We calculate the band gaps of 14 crystals that contain antimony with HSE06@PBE, using GPAW 26.7.0, and collect the results in the table below. The structures come from an earlier relaxation with PBEsol, not with the method used here. The formula alone fixes the mean atomic mass, so this column does not come from the calculations.

| crystal | structure | mean atomic mass (u) | band gap (eV) |
|---|---|---|---|
| AuSbSeS | R3m | 107.44 | 0.724 |
| K3Sb | P6_3/mmc | 59.76 | 0.997 |
| Al3SbAs2 | I-4m2 | 58.76 | 1.781 |
| NbSbO4 | Pnna | 46.44 | 3.881 |
| Ir2SbAsS2 | P2_1 | 107.54 | 2.022 |
| Cs3Sb2Cl9 | P321 | 68.66 | 2.881 |
| Sr3SbP | Pmm2 | 83.12 | 0.809 |
| AlGaIn2Sb4 | Pmm2 | 101.67 | 0.720 |
| InAlSb2 | Pmn2_1 | 96.33 | 1.094 |
| Ga3SbP2 | Imm2 | 65.48 | 1.320 |
| AlCdSbS4 | I-4 | 55.63 | 1.423 |
| Al3BSb4 | P-4m2 | 72.35 | 0.801 |
| Na2SbPN4 | I-4 | 31.84 | 3.609 |
| Al6SbAs5 | P31m | 54.86 | 2.049 |

Of all entries, NbSbO4 shows the largest band gap (3.881 eV) and AlGaIn2Sb4 the smallest (0.720 eV). The band gap and the mean atomic mass mostly move in opposite directions: where the band gap is larger, the mean atomic mass is usually lower. The tendency breaks for Ir2SbAsS2 and K3Sb. With 2.022 eV against 0.997 eV, the band gap of Ir2SbAsS2 is larger, yet its mean atomic mass (107.54 u) is higher than that of K3Sb (59.76 u). Another exception appears for Cs3Sb2Cl9 and AlCdSbS4. The band gap of Cs3Sb2Cl9 is larger than that of AlCdSbS4, at 2.881 eV versus 1.423 eV, but Cs3Sb2Cl9 has a higher mean atomic mass: 68.66 u compared with 55.63 u.